### Crystals of space group R3 that contain oxygen, calculated band gaps

For 12 crystals of space group R3 that contain oxygen, band gaps were calculated with PBE0@PBE, using GPAW 26.7.0. Before these calculations, each structure was relaxed with PBE. Mean atomic masses come from the formulas, not from the calculations.

| crystal | mean atomic mass (u) | band gap (eV) |
|---|---|---|
| Al3GaO6 | 24.67 | 7.068 |
| Al3InO6 | 29.18 | 5.909 |
| Mg2ZrGeO6 | 30.85 | 6.596 |
| NaLiZrMoO6 | 31.31 | 4.992 |
| MgHfZnSiO6 | 39.23 | 6.505 |
| LiNbWO6 | 42.19 | 5.263 |
| HfZn2SiO6 | 43.33 | 5.797 |
| Sn3PO4F3 | 46.19 | 5.526 |
| Al2SnPbO6 | 47.59 | 3.177 |
| LuGa3O6 | 48.01 | 5.106 |
| ZnCdSn2O6 | 51.12 | 3.382 |
| YGa2BiO6 | 53.33 | 4.732 |

The band gap is largest for Al3GaO6, at 7.068 eV, and smallest for Al2SnPbO6, at 3.177 eV. Where the mean atomic mass is higher, the band gap is usually smaller. HfZn2SiO6 does not fit this trend. Its mean atomic mass is higher than that of NaLiZrMoO6 (43.33 u against 31.31 u), yet its band gap is larger (5.797 eV against 4.992 eV). Split by whether they contain tin, the crystals give mean band gap values of 4.028 eV (3 crystals) and 5.774 eV (the rest).